**Minimum direct gaps computed for crystals that contain silver**

Below are the minimum direct gaps of 11 crystals that contain silver. The calculations used WC as implemented in Quantum ESPRESSO. Before the calculations, each structure was relaxed using r2SCAN. The mean atomic mass was obtained from the formula and is not an output of the runs.

```
crystal     structure  minimum direct gap (eV)  mean atomic mass (u)
CuAgS            Cmcm                    0.248                    68
Cd2AgCCl       P4/mmm                    0.627                    76
Al2CuAgTe4        I-4                    0.994                    92
AlAgSe2         I-42d                    1.066                    73
GaInAg2O4       P-3m1                    1.118                    58
AgHgAsS3           Cc                    1.226                    80
BeAg2GeS4         I-4                    1.385                    53
AgHF2            R-3m                    1.525                    37
Al2AgAuO4       P-6m2                    1.828                    53
Al2CuAgO4       P-6m2                    1.916                    36
AlGaAg2O4       P-3m1                    2.171                    47
```

The minimum direct gap is largest for AlGaAg2O4, at 2.171 eV, and smallest for CuAgS, at 0.248 eV. The minimum direct gap and the mean atomic mass tend to move in opposite directions: a larger minimum direct gap usually comes with a lower mean atomic mass.

AgHgAsS3 and CuAgS go against this tendency. AgHgAsS3 has the larger minimum direct gap (1.226 eV against 0.248 eV), yet its mean atomic mass is higher: 80 u against 68 u. For the 4 entries that contain oxygen, the mean minimum direct gap comes to 1.758 eV. The other entries average 1.010 eV.